### Computed band gaps for crystals of space group Cmm2

Listed below are the band gaps of 13 crystals of space group Cmm2, as calculated with PBE0 in VASP. Before these calculations, the crystal structures had been relaxed with PBE. Unlike the other columns, the mean atomic mass was not calculated but taken from the formula.

| crystal | band gap (eV) | mean atomic mass (u) |
|---|---|---|
| In8Te6SeS | 1.104 | 112.20 |
| TaAg3Te2S2 | 2.828 | 102.98 |
| TaCuAg2Te2S2 | 2.914 | 97.44 |
| MgZn2CdSe2S2 | 3.141 | 61.19 |
| Zr2TiSiO8 | 4.494 | 32.20 |
| ZrHfTi2O8 | 4.515 | 41.12 |
| Hf2GeSnO8 | 4.740 | 56.36 |
| ZrHfGe2O8 | 4.753 | 45.25 |
| ZrHfSn2O8 | 4.854 | 52.93 |
| Zr2HfSiO8 | 4.908 | 43.08 |
| Zr2HfTiO8 | 4.921 | 44.73 |
| Zr2SiGeO8 | 4.946 | 34.26 |
| ZrHfSi2O8 | 5.354 | 37.82 |

As a tendency, mean atomic mass drops as band gap grows. Entries with a larger band gap generally show a lower mean atomic mass. One exception is Zr2HfTiO8: its band gap is larger than that of Zr2TiSiO8 (4.921 eV against 4.494 eV), yet its mean atomic mass is higher, at 44.73 u against 32.20 u. Averaged over the 3 crystals that contain tellurium, the band gap is 2.282 eV, against 4.663 eV for the rest. The band gap shows no steady trend down the group: ZrHfSi2O8 5.354 eV, ZrHfGe2O8 4.753 eV, ZrHfSn2O8 4.854 eV.